Reading a table of crystals of space group P6/mmm: formation energy, longitudinal speed of sound and bulk modulus

Here 7 crystals of space group P6/mmm are set out with their formation energy, longitudinal speed of sound and bulk modulus. None of these figures is measured: each was computed with PET-OMat-S in UPET.

```json
[
  {"crystal": "BaLi2", "formation energy (eV/atom)": 0.062, "longitudinal speed of sound (km/s)": 2.64, "bulk modulus (GPa)": 9},
  {"crystal": "In2Ni3Au", "formation energy (eV/atom)": -0.050, "longitudinal speed of sound (km/s)": 4.03, "bulk modulus (GPa)": 109},
  {"crystal": "LaYCo6Sn4", "formation energy (eV/atom)": -0.145, "longitudinal speed of sound (km/s)": 5.04, "bulk modulus (GPa)": 116},
  {"crystal": "YIn2Ru3", "formation energy (eV/atom)": 0.083, "longitudinal speed of sound (km/s)": 4.50, "bulk modulus (GPa)": 129},
  {"crystal": "LuCo5", "formation energy (eV/atom)": -0.130, "longitudinal speed of sound (km/s)": 4.56, "bulk modulus (GPa)": 129},
  {"crystal": "YPd4B", "formation energy (eV/atom)": -0.630, "longitudinal speed of sound (km/s)": 4.79, "bulk modulus (GPa)": 137},
  {"crystal": "LuPt5", "formation energy (eV/atom)": -0.650, "longitudinal speed of sound (km/s)": 3.99, "bulk modulus (GPa)": 186}
]
```

Crystals with a higher bulk modulus tend, on the whole, to have a lower formation energy. Compare YIn2Ru3 with In2Ni3Au. The bulk modulus of YIn2Ru3 is higher (129 GPa against 109 GPa), while its formation energy is higher (0.083 eV/atom against −0.050 eV/atom). The highest bulk modulus in the table belongs to LuPt5, at 186 GPa, and the lowest to BaLi2, at 9 GPa.